# Computed values of formation energy and volume per atom for crystals of space group Imm2

The following table holds calculated formation energy and volume per atom for 15 crystals of space group Imm2. The calculations used PBE and were run in Quantum ESPRESSO.

<table>
<tr><th>crystal</th><th>formation energy (eV/atom)</th><th>volume per atom (Å³)</th></tr>
<tr><td>Sc3AlGaN5</td><td>−1.336</td><td>10.58</td></tr>
<tr><td>ZrTiCrN3</td><td>−1.266</td><td>10.31</td></tr>
<tr><td>HfTiMoN3</td><td>−1.222</td><td>10.56</td></tr>
<tr><td>KLi2AuO2</td><td>−0.978</td><td>15.94</td></tr>
<tr><td>NaNO2</td><td>−0.882</td><td>14.10</td></tr>
<tr><td>HfTa2V2C5</td><td>−0.600</td><td>10.69</td></tr>
<tr><td>Zn3Te2Se</td><td>−0.528</td><td>27.41</td></tr>
<tr><td>AlGa4PN4</td><td>−0.435</td><td>13.11</td></tr>
<tr><td>ZnHg2Te3</td><td>−0.244</td><td>34.31</td></tr>
<tr><td>AlIn2SbAs2</td><td>−0.226</td><td>29.61</td></tr>
<tr><td>TiAl2Cu</td><td>−0.189</td><td>15.09</td></tr>
<tr><td>In3SbP2</td><td>−0.167</td><td>29.54</td></tr>
<tr><td>Ga2SbAsP2</td><td>−0.086</td><td>23.76</td></tr>
<tr><td>TaNbSb2</td><td>−0.045</td><td>21.40</td></tr>
<tr><td>GeSn3Pb2</td><td>0.147</td><td>36.91</td></tr>
</table>

With 0.147 eV/atom, GeSn3Pb2 has the highest formation energy of all, while the formation energy of Sc3AlGaN5, −1.336 eV/atom, is the lowest in the table. As a tendency, the formation energy is higher in those crystals whose volume per atom is larger. ZnHg2Te3 and TaNbSb2 depart from this pattern. The volume per atom is larger for ZnHg2Te3 (34.31 Å³) than for TaNbSb2 (21.40 Å³), yet the formation energy of ZnHg2Te3, at −0.244 eV/atom, is lower than the −0.045 eV/atom found for TaNbSb2. A nearly equal volume per atom, 10.56 Å³ for HfTiMoN3 and 10.69 Å³ for HfTa2V2C5, does not mean a similar formation energy. The values are −1.222 eV/atom and −0.600 eV/atom.